### Calculated substitution energy, change in volume per atom and distance to the site's neighbours for lanthanum-doped crystals that contain oxygen

The table lists substitution energy, change in volume per atom and distance to the site's neighbours for 9 lanthanum-doped crystals that contain oxygen, calculated with PBE in the unnamed code.

| crystal | crystal structure | defect | substitution energy (eV) | change in volume (%) | mean distance to neighbours (Å) |
|---|---|---|---|---|---|
| Sr2HfRuO6 | C2/m | La-doped, cell of 40 atoms | −1.332 | 0.11 | 2.81 |
| Ba2YCu3O8 | P4/mmm | La-doped, cell of 28 atoms | −3.262 | −1.05 | 2.63 |
| BaZrO3 | I4/mcm | La-doped, cell of 30 atoms | 3.778 | 4.08 | 2.35 |
| ScTaO4 | C2/c | La-doped, cell of 24 atoms | 0.150 | 5.93 | 2.44 |
| Ba2CaMoO6 | I4/m | La-doped, cell of 30 atoms | −0.600 | −1.00 | 2.93 |
| SrCu2O3 | Pmmn | La-doped, cell of 48 atoms | −1.753 | −0.13 | 2.58 |
| Mg2ZnCdO4 | Cm | La-doped, cell of 32 atoms | −0.670 | 4.34 | 2.29 |
| Ba2NbRuO6 | Fm-3m | La-doped, cell of 40 atoms | −1.072 | −0.45 | 2.79 |
| Y2O3 | P-3m1 | La-doped, cell of 45 atoms | 0.480 | 1.21 | 2.49 |

Of all entries, La-doped ScTaO4 has the largest change in volume per atom at 5.93 %, while La-doped Ba2YCu3O8 has the smallest at −1.05 %. Where the distance to the site's neighbours is larger, the change in volume per atom is smaller in most cases. La-doped Sr2HfRuO6 and La-doped Ba2YCu3O8 run against this: La-doped Sr2HfRuO6 has the larger distance to the site's neighbours (2.81 Å against 2.63 Å), yet its change in volume per atom is larger, 0.11 % against −1.05 %. The defect energies assume neutral defects and atoms exchanged with the pure elements.